Calculated minimum direct gaps of crystals that contain rubidium

Calculations with LAK, run in VASP, provide the minimum direct gaps of the 9 crystals that contain rubidium below. The geometries rest on a prior relaxation with PBE, a different method from the one used for the values. The formula gives the mean atomic mass directly. It is not an outcome of the calculations.

\begin{tabular}{lrrr}
\hline
crystal & structure & minimum direct gap (eV) & mean atomic mass (u) \\
\hline
CsRbSn2Br6 & P4/mmm & 1.06 & 94 \\
Rb2Sn2I3Cl3 & Pmmm & 0.35 & 90 \\
Rb2Ge2I3Cl3 & Pmmm & 0.29 & 80 \\
RbLiCu2Te2 & P-3m1 & 1.17 & 79 \\
RbAg3O2 & P-3m1 & 1.62 & 74 \\
RbNaTa2O6 & P4/mmm & 2.94 & 57 \\
RbIO4 & F-43m & 2.66 & 46 \\
Rb2CaMgF6 & Fm-3m & 7.51 & 35 \\
RbAlF4 & P4/mbm & 7.77 & 31 \\
\hline
\end{tabular}

At 7.77 eV, the minimum direct gap of RbAlF4 is the largest in the table. The smallest minimum direct gap belongs to Rb2Ge2I3Cl3, with 0.29 eV. A larger minimum direct gap generally goes along with a lower mean atomic mass in this table, although the trend is not strict. One exception involves CsRbSn2Br6 and Rb2Ge2I3Cl3. The minimum direct gap of CsRbSn2Br6 (1.06 eV) exceeds that of Rb2Ge2I3Cl3 (0.29 eV), while its mean atomic mass (94 u) is higher than that of Rb2Ge2I3Cl3 (80 u). Among the crystals that contain iodine, 3 in number, the minimum direct gap averages 1.10 eV. Among the rest it averages 3.68 eV.